### Elastic constant C44, formation energy and bulk modulus across crystals that contain gallium

This table covers 14 crystals that contain gallium. Its columns give the elastic constant C44, formation energy and bulk modulus, computed with PBEsol using GPAW 26.7.0.

| crystal | C44 (GPa) | formation energy (eV/atom) | bulk modulus (GPa) |
|---|---|---|---|
| Ga2FeAu (P4/mmm) | 6 | −0.1191 | 152.46 |
| GaInTl2Se4 (I-42m) | 14 | −0.5089 | 31.90 |
| MgGa2Se4 (I-42m) | 20 | −0.7487 | 39.01 |
| GaAgSe2 (I-42d) | 23 | −0.4118 | 61.90 |
| AlGaAu (P4mm) | 25 | −0.1963 | 100.77 |
| Ga2InSbAs2 (P3m1) | 28 | −0.1906 | 58.71 |
| AlGa2As3 (P3m1) | 36 | −0.3471 | 71.51 |
| Ga5BAs6 (P3m1) | 40 | −0.1510 | 76.28 |
| Ga5Sb4As (I-4) | 41 | −0.1628 | 56.66 |
| BaGaGeH (P3m1) | 42 | −0.5405 | 48.67 |
| Ga3InAs4 (P-4m2) | 46 | −0.2674 | 64.63 |
| GaCuS2 (I-42d) | 50 | −0.6162 | 88.85 |
| Ti3Ga (P6_3/mmc) | 60 | −0.3488 | 128.64 |
| Lu2MgGa (Heusler) | 64 | −0.3014 | 62.27 |

In the table, Lu2MgGa has the highest elastic constant C44. That value is 64 GPa. At the other end sits Ga2FeAu, with 6 GPa. Sorting by bulk modulus does not sort the elastic constant C44. The two look unrelated in this set of crystals.